**Computed mean nearest-neighbour distance and surface energy for films with (110) faces**

We ran PET-MAD-S 1.6 in UPET 0.3.1 on 16 films with (110) faces. What came out is the mean nearest-neighbour distance and surface energy you see in the table.

```
crystal	crystal structure	film	mean nearest-neighbour distance (Å)	surface energy (J/m²)
MgSiN2(110)	I-42d	6.5 Å	1.77	2.19
ZnO(110)	rock salt	9.1 Å	2.04	1.75
TiTaNb2C4(110)	P4mm	11.1 Å	2.14	1.59
ZrTaCN(110)	P4/mmm	4.5 Å	2.19	1.63
ZrInCN(110)	P4/mmm	9.3 Å	2.21	0.93
ZrTaC2(110)	P4/mmm	9.2 Å	2.22	1.61
Zr2CN(110)	P4/mmm	9.2 Å	2.25	1.61
ZnNi(110)	P4/mmm	7.7 Å	2.45	1.83
TiCu(110)	P4/nmm	6.6 Å	2.53	2.17
AlInPt(110)	half-Heusler	8.8 Å	2.57	1.10
LiAg(110)	CsCl type	11.2 Å	2.68	0.65
NaCl(110)	rock salt	8.1 Å	2.70	0.39
PbSe(110)	rock salt	4.4 Å	2.83	0.22
ScAg(110)	CsCl type	14.4 Å	2.89	1.30
SnTe(110)	rock salt	13.6 Å	3.00	0.24
CsCl(110)	rock salt	14.6 Å	3.40	0.23
```

The surface energy runs from 0.22 J/m² for PbSe(110) up to 2.19 J/m² for MgSiN2(110). Now compare the surface energy with the mean nearest-neighbour distance. A higher surface energy mostly comes with a smaller mean nearest-neighbour distance. But look at TiCu(110) and TiTaNb2C4(110). TiCu(110) has the higher surface energy, 2.17 J/m² against 1.59 J/m². Yet its mean nearest-neighbour distance is larger: 2.53 Å against 2.14 Å. The surface energy of MgSiN2(110) is 2.19 J/m². For TiCu(110) it's 2.17 J/m². Almost the same. But the mean nearest-neighbour distance is 1.77 Å for one and 2.53 Å for the other.